Calculated minimum optical phonon frequency, Young's modulus and mean nearest-neighbour distance of crystals of space group R3m

This table lists the minimum optical phonon frequency, Young's modulus and mean nearest-neighbour distance of 12 crystals of space group R3m, calculated with PBE in VASP 6.6.1.

```
crystal      min. optical phonon at Γ (cm⁻¹)  Young's modulus (GPa)  mean nearest-neighbour distance (Å)
Mg2ZnHgTe4                              21.0                   37.3                                2.777
Zn2BeHg2Te5                             17.5                   46.6                                2.669
MgHg4S5                                 20.1                   43.5                                2.557
Al4SbAs3                                48.2                   90.6                                2.505
Mg4CdS5                                 37.1                   51.8                                2.472
HfZnP2                                  46.4                   42.6                                2.440
Zn3Cd2SeS4                              33.5                   61.8                                2.432
Al4P3N                                  83.6                  113.8                                2.200
Al5As2PN2                               54.4                   73.3                                2.140
Zn3Ga2O6                                56.4                  126.6                                1.981
ScAlN2                                 165.3                  154.9                                1.961
ZnSiN2                                 165.1                  229.6                                1.790
```

- The Young's modulus ranges from 37.3 GPa for Mg2ZnHgTe4 up to 229.6 GPa for ZnSiN2.
- Crystals with a higher minimum optical phonon frequency tend to have a higher Young's modulus as well.
- Mg2ZnHgTe4 and Zn2BeHg2Te5 go against the trend. With 21.0 cm⁻¹ against 17.5 cm⁻¹, Mg2ZnHgTe4 has the higher minimum optical phonon frequency, yet its Young's modulus of 37.3 GPa is lower than the 46.6 GPa of Zn2BeHg2Te5.
- On average, the Young's modulus is 142.9 GPa for the 4 crystals that contain nitrogen and 62.6 GPa for the rest.